## Calculated mean nearest-neighbour distance, ionisation energy and band gap of sheets that contain copper

For 9 sheets that contain copper, the table gives the mean nearest-neighbour distance, ionisation energy and band gap as calculated with PBE+D3(BJ) in VASP.

```json
[
  {"crystal": "LiCuBr2", "form": "4 layers", "mean nearest-neighbour distance (Å)": 2.48, "ionisation energy (eV)": 5.455, "band gap (eV)": 1.98},
  {"crystal": "CuI", "form": "parallel, I over Cu", "mean nearest-neighbour distance (Å)": 2.59, "ionisation energy (eV)": 4.695, "band gap (eV)": 1.87},
  {"crystal": "CuAgI2", "form": "single layer", "mean nearest-neighbour distance (Å)": 2.72, "ionisation energy (eV)": 5.005, "band gap (eV)": 1.77},
  {"crystal": "Cu2WS4", "form": "2 layers", "mean nearest-neighbour distance (Å)": 2.26, "ionisation energy (eV)": 5.693, "band gap (eV)": 1.53},
  {"crystal": "CuAuO4F2", "form": "single layer", "mean nearest-neighbour distance (Å)": 1.63, "ionisation energy (eV)": 7.002, "band gap (eV)": 1.02},
  {"crystal": "CuTeBr", "form": "single layer", "mean nearest-neighbour distance (Å)": 2.51, "ionisation energy (eV)": 5.029, "band gap (eV)": 0.79},
  {"crystal": "GaCuBr4", "form": "2 layers", "mean nearest-neighbour distance (Å)": 2.54, "ionisation energy (eV)": 5.170, "band gap (eV)": 0.35},
  {"crystal": "LiHf2CuSe5", "form": "2 layers", "mean nearest-neighbour distance (Å)": 2.56, "ionisation energy (eV)": 4.582, "band gap (eV)": 0.34},
  {"crystal": "CuCl2", "form": "single layer", "mean nearest-neighbour distance (Å)": 2.28, "ionisation energy (eV)": 6.597, "band gap (eV)": 0.23}
]
```

LiCuBr2 has the largest band gap in the table (1.98 eV), and CuCl2 has the smallest band gap (0.23 eV). The band gap and the mean nearest-neighbour distance show no clear relation in this table.